Calculations with SevenNet-l3i5 in SevenNet 0.13.0 gave the volume per atom, density and formation energy of the 8 crystals of three elements in this table. Unlike the other columns, the mean atomic mass comes from the formula, not from the calculations.

| crystal | volume per atom (Å³) | density (g/cm³) | mean atomic mass (u) | formation energy (eV/atom) |
|---|---|---|---|---|
| Hf3SnO8 (Immm) | 12.71 | 8.5 | 65.2 | −3.05 |
| BaPbO3 (cubic perovskite) | 16.55 | 7.9 | 78.5 | −1.68 |
| LaCo2B2 (I4/mmm) | 13.32 | 6.9 | 55.7 | −0.51 |
| InAgO2 (R-3m) | 15.46 | 6.8 | 63.7 | −1.06 |
| SiSn2Pb (R3m) | 34.25 | 5.7 | 118.2 | 0.23 |
| MgIrP2 (R3m) | 20.66 | 5.6 | 69.6 | −0.20 |
| GeSnSe2 (R3m) | 26.01 | 5.6 | 87.3 | −0.33 |
| Si2SnC3 (Cmc2_1) | 12.11 | 4.8 | 35.2 | 0.14 |

Where the density is higher, the formation energy tends to be lower. An exception: SiSn2Pb has a higher density than MgIrP2 (5.7 g/cm³ against 5.6 g/cm³), and still its formation energy of 0.23 eV/atom is higher than that of MgIrP2, −0.20 eV/atom. The 3 crystals that contain oxygen have a mean formation energy of −1.93 eV/atom, the others one of −0.13 eV/atom.